Product of resistivity and mean free path and Drude plasma energy of crystals that contain platinum

For 7 crystals that contain platinum, the product of resistivity and mean free path and Drude plasma energy were calculated with r2SCAN. The calculations were run in the unnamed code, and the results are collected in the table below.

```
crystal,structure,resistivity × mean free path (×10⁻¹⁶ Ω m²),Drude plasma energy (eV)
PdPt,R-3m,4.52,7.7
PtRh3,Cu3Au type,3.28,9.5
TaPt,P4/nmm,12.38,5.2
Pd3Pt,Cu3Au type,4.49,7.1
TaPt,P4/mmm,8.82,6.6
Au3Pt,Cu3Au type,9.70,7.1
AlCuPt2,I4/mmm,10.97,6.9
```

The Drude plasma energy ranges from 5.2 eV for TaPt (P4/nmm) to 9.5 eV for PtRh3. Where the product of resistivity and mean free path is larger, the Drude plasma energy is mostly lower. The tendency does not hold for PdPt and Pd3Pt. Of the two, PdPt has the larger product of resistivity and mean free path, at 4.52 ×10⁻¹⁶ Ω m² compared with 4.49 ×10⁻¹⁶ Ω m². Its Drude plasma energy, however, is higher: 7.7 eV compared with 7.1 eV.